Results for crystals of space group Amm2: quasiparticle mass enhancement, maximum lasting d-shell moment, maximum instantaneous d-shell moment and Sommerfeld coefficient

Using w2dynamics 1.1.5 on the bands of Quantum ESPRESSO 7.5 with PBEsol+DMFT, we computed the quasiparticle mass enhancement, maximum lasting d-shell moment, maximum instantaneous d-shell moment and Sommerfeld coefficient of 8 crystals of space group Amm2. The table gives the values. Before these calculations, all structures had already been relaxed with r2SCAN. DMFT describes the paramagnet at 600 K.

\begin{tabular}{lrrrr}
\hline
crystal & mass enhancement & max. lasting moment of a d shell (μB) & max. instantaneous moment of a d shell (μB) & Sommerfeld coefficient γ (mJ/(K²·mol of atoms)) \\
\hline
V2Co4Si3Ge & 2.162 & 1.38 & 2.35 & 4.45 \\
CrCo5 & 1.806 & 0.53 & 2.15 & 7.75 \\
VWBC & 1.143 & 0.15 & 1.77 & 1.47 \\
VW2CN2 & 1.070 & 0.10 & 1.71 & 0.98 \\
SrCa5V4O14 & 1.646 & 0.48 & 1.60 & 1.20 \\
Nb2WCN2 & 1.060 & 0.00 & 1.60 & 0.18 \\
Ta2NbN3 & 1.030 & 0.00 & 1.57 & 0.08 \\
Cu3SbS4 & 1.002 & 0.01 & 0.37 & 1.18 \\
\hline
\end{tabular}

The Sommerfeld coefficient ranged from 0.08 mJ/(K²·mol of atoms) for Ta2NbN3 to 7.75 mJ/(K²·mol of atoms) for CrCo5. In most cases, the crystals with the larger maximum lasting d-shell moment also showed the larger Sommerfeld coefficient. Comparing V2Co4Si3Ge with CrCo5 gave an exception. V2Co4Si3Ge had a larger maximum lasting d-shell moment, 1.38 μB against 0.53 μB, and still a Sommerfeld coefficient that was smaller, 4.45 mJ/(K²·mol of atoms) against 7.75 mJ/(K²·mol of atoms). The mean Sommerfeld coefficient was 0.41 mJ/(K²·mol of atoms) among the 3 crystals that contain nitrogen and 3.21 mJ/(K²·mol of atoms) among the rest.